# Table of maximum atomic spin moment and density of states near the Fermi level, point defects in crystals that contain palladium

The table below lists maximum atomic spin moment and density of states near the Fermi level for 11 point defects in crystals that contain palladium. All values were calculated with PBEsol in SIESTA.

```
crystal      crystal structure                                             defect  max. spin moment of an atom (μB)  DOS within 0.4 eV of the Fermi level (states/eV per atom)
NiPd                      R-3m                                           6.25% Co                             2.013                                                       1.43
Fe2NiPd                 P4/mmm                                             25% Co                             2.733                                                       0.79
MnFeNi4Pd2              P4/mmm  12.5% Cu, +0.5% biaxial strain in the (001) plane                             3.401                                                       0.78
FeCoNiPd                  Pmmm                                           12.5% Ag                             2.919                                                       0.87
Co2Ni3Pd                  P3m1   16.7% Zn, −3% biaxial strain in the (0001) plane                             1.733                                                       1.11
Ni2Pd2SiGe3                 Pm    12.5% Mn, +3% biaxial strain in the (001) plane                             2.186                                                       0.34
Mn2NiPdSb2                 R3m      25% V, +2% biaxial strain in the (0001) plane                             3.839                                                       0.46
FePd3               Cu3Au type                         Cu-doped, cell of 32 atoms                             3.332                                                       0.97
Co5Pd                      R32                         Ru-doped, cell of 24 atoms                             1.749                                                       1.03
PdPt4                     C2/m  12.5% Ni, +0.5% biaxial strain in the (001) plane                             0.750                                                       1.49
MnFe2Ni5Pd4               Pmm2                                             20% Co                             3.402                                                       0.81
```

Mn2NiPdSb2 with 25% V has the largest maximum atomic spin moment in the table, at 3.839 μB. PdPt4 with 12.5% Ni has the smallest, at 0.750 μB. The trend is negative. Crystals whose maximum atomic spin moment is larger usually show a lower density of states near the Fermi level. Compare MnFe2Ni5Pd4 with 20% Co and Ni2Pd2SiGe3 with 12.5% Mn. Maximum atomic spin moment: 3.402 μB and 2.186 μB. Density of states near the Fermi level: 0.81 states/eV per atom and 0.34 states/eV per atom. So MnFe2Ni5Pd4 with 20% Co has the larger maximum atomic spin moment but the higher density of states near the Fermi level.